Computed c-axis product of resistivity and mean free path and volume per atom: crystals that contain ruthenium

Each row of the table below is one of 11 crystals that contain ruthenium. The columns give the c-axis product of resistivity and mean free path and volume per atom, which we calculated with PBE in VASP 6.6.1.

```
crystal            c-axis product of resistivity and mean free path (×10⁻¹⁶ Ω m²)  volume per atom (Å³)
LaRu2Si2 (I4/mmm)                                                           9.599                  18.0
Sc3Cu2Ru (P-3m1)                                                            9.642                  17.1
TaNbRu2 (P4/mmm)                                                            7.461                  16.1
Al3Ru (P-3m1)                                                               6.891                  15.4
TiTaCoRu (P4mm)                                                            13.210                  14.7
RhRu (P4/mmm)                                                               3.892                  13.9
TaNi2Ru (P4/mmm)                                                            6.541                  13.2
NiRuSi3 (I4mm)                                                             21.294                  12.7
Al3Ni2Ru (P-3m1)                                                           10.484                  12.6
CoNiRu2 (P3m1)                                                              6.093                  12.6
Co3Ru (P-6m2)                                                               9.184                  11.7
```

In this set of crystals, the volume per atom told us little about the c-axis product of resistivity and mean free path. We saw no clear pattern between them. The volume per atom alone did not fix the c-axis product of resistivity and mean free path. For example, NiRuSi3 (12.7 Å³) and CoNiRu2 (12.6 Å³) were very close in volume per atom, but their c-axis product of resistivity and mean free path values, 21.294 ×10⁻¹⁶ Ω m² and 6.093 ×10⁻¹⁶ Ω m², were clearly apart. Of all the crystals, NiRuSi3 had the largest c-axis product of resistivity and mean free path (21.294 ×10⁻¹⁶ Ω m²), while RhRu had the smallest (3.892 ×10⁻¹⁶ Ω m²).